# Calculated c-axis product of resistivity and mean free path, basal-plane phonon-limited resistivity at 300 K and lattice parameter c for crystals of the CdI2 type

Each row is one of 8 crystals of the CdI2 type. The columns give the c-axis product of resistivity and mean free path, basal-plane phonon-limited resistivity at 300 K and lattice parameter c. These are calculated values (r2SCAN, the unnamed code).

<table>
<tr><th>crystal</th><th>c-axis product of resistivity and mean free path (×10⁻¹⁶ Ω m²)</th><th>basal-plane phonon-limited resistivity at 300 K (μΩ cm)</th><th>c (Å)</th></tr>
<tr><td>Hf2N</td><td>10.94</td><td>44.1</td><td>5.158</td></tr>
<tr><td>BaSi2</td><td>33.41</td><td>28.0</td><td>5.378</td></tr>
<tr><td>SrSi2</td><td>56.50</td><td>22.6</td><td>5.158</td></tr>
<tr><td>CaSi2</td><td>59.68</td><td>20.7</td><td>4.928</td></tr>
<tr><td>Ta2Si</td><td>25.17</td><td>20.0</td><td>5.448</td></tr>
<tr><td>TiW2</td><td>7.67</td><td>15.3</td><td>2.771</td></tr>
<tr><td>Cu2Rh</td><td>7.98</td><td>10.8</td><td>6.270</td></tr>
<tr><td>Li2F</td><td>292.58</td><td>5.3</td><td>5.057</td></tr>
</table>

The c-axis product of resistivity and mean free path is largest for Li2F (292.58 ×10⁻¹⁶ Ω m²) and smallest for TiW2 (7.67 ×10⁻¹⁶ Ω m²). The c-axis product of resistivity and mean free path does not tell you much about the lattice parameter c here. We see no clear trend. Down one group, with all else fixed: CaSi2 59.68 ×10⁻¹⁶ Ω m², SrSi2 56.50 ×10⁻¹⁶ Ω m², BaSi2 33.41 ×10⁻¹⁶ Ω m². The c-axis product of resistivity and mean free path decreases at each step.